### Status of the Young's modulus, elastic constant C11 and elastic constant C33 calculations for crystals of space group P4/mmm that contain oxygen

In this round I calculated Young's modulus, elastic constant C11 and elastic constant C33 for 15 crystals of space group P4/mmm that contain oxygen using MACE with MACE-MPA-0, and I list the values here.

| crystal | Young's modulus (GPa) | C11 (GPa) | C33 (GPa) |
|---|---|---|---|
| La2YAl3O9 | 306 | 333 | 336.69 |
| SrEuTi2O6 | 263 | 319 | 317.22 |
| BaCaGe2O6 | 257 | 256 | 245.46 |
| Sr2HfTiO6 | 253 | 301 | 324.09 |
| AlCoBi2O6 | 212 | 262 | 242.73 |
| Hf2SnPbO6 | 202 | 319 | 319.89 |
| Ba2NbFeO6 | 196 | 257 | 187.07 |
| Sr2GePbO6 | 180 | 239 | 235.43 |
| CsLuTi2O6 | 140 | 268 | 353.48 |
| NaPbO2 | 121 | 126 | 238.73 |
| ZrPbSeO2 | 118 | 244 | 143.84 |
| YPbPO | 102 | 153 | 169.82 |
| TiPbTeO2 | 80 | 178 | 91.99 |
| Sc2BiIO4 | 77 | 148 | 150.28 |
| BaYAg2O5 | 75 | 226 | 61.11 |

I find the highest Young's modulus for La2YAl3O9, at 306 GPa, and the lowest Young's modulus for BaYAg2O5, at 75 GPa. Broadly, a crystal with a higher Young's modulus also has a higher elastic constant C11 in these results. The trend fails for NaPbO2 and BaYAg2O5. NaPbO2 leads in Young's modulus, 121 GPa to 75 GPa, and yet its elastic constant C11 of 126 GPa is lower than the 226 GPa of BaYAg2O5. I split the table: the mean Young's modulus is 232 GPa for the 3 crystals that contain strontium and 157 GPa for the remaining ones.